**Films with (001) faces: band gap, ionisation energy and electron affinity**

The table below lists the band gap, ionisation energy and electron affinity of 12 films with (001) faces, calculated with HSE06@PBE in GPAW. The crystal structures were relaxed beforehand with a different method, PBEsol.

| crystal | crystal structure | film | band gap (eV) | ionisation energy (eV) | electron affinity (eV) |
|---|---|---|---|---|---|
| KHgSe(001) | – | 7 Å, K at the surface | 1.51 | 3.6 | 2.110 |
| PbS(001) | rock salt | 17.7 Å | 1.32 | 4.6 | 3.258 |
| SrO(001) | rock salt | 15.4 Å | 3.84 | 4.8 | 1.002 |
| SrS(001) | rock salt | 17.9 Å | 3.48 | 5.3 | 1.786 |
| CaSe(001) | rock salt | 8.8 Å | 3.34 | 5.3 | 1.992 |
| CdS2(001) | Pa-3 | 9.4 Å | 2.03 | 5.5 | 3.473 |
| NaBr(001) | rock salt | 8.9 Å | 5.40 | 7.2 | 1.802 |
| SiGeN2O(001) | P2_1 | 19.3 Å | 4.26 | 7.5 | 3.205 |
| Si2Te3O10(001) | – | 9 Å, Si at the surface | 4.93 | 7.6 | 2.692 |
| LiGaO2(001) | P4_12_12 | 9.6 Å | 4.38 | 7.7 | 3.317 |
| Li2PtF6(001) | P4_2/mnm | 13.7 Å | 4.61 | 8.5 | 3.910 |
| SiGeO4(001) | C2 | 12.7 Å | 4.78 | 9.6 | 4.842 |

As a rule, a larger band gap goes with a higher ionisation energy in this table, with some exceptions. This does not hold for SrO(001) and CdS2(001). Although SrO(001) has a larger band gap, 3.84 eV against 2.03 eV, its ionisation energy of 4.8 eV is lower than the 5.5 eV of CdS2(001). A further case is NaBr(001) compared with LiGaO2(001). Their band gap values are 5.40 eV and 4.38 eV, so the larger band gap belongs to NaBr(001), while their ionisation energy values are 7.2 eV and 7.7 eV, which means the ionisation energy of NaBr(001) is lower. SiGeO4(001) has the highest ionisation energy in the table, 9.6 eV, and KHgSe(001) the lowest, 3.6 eV.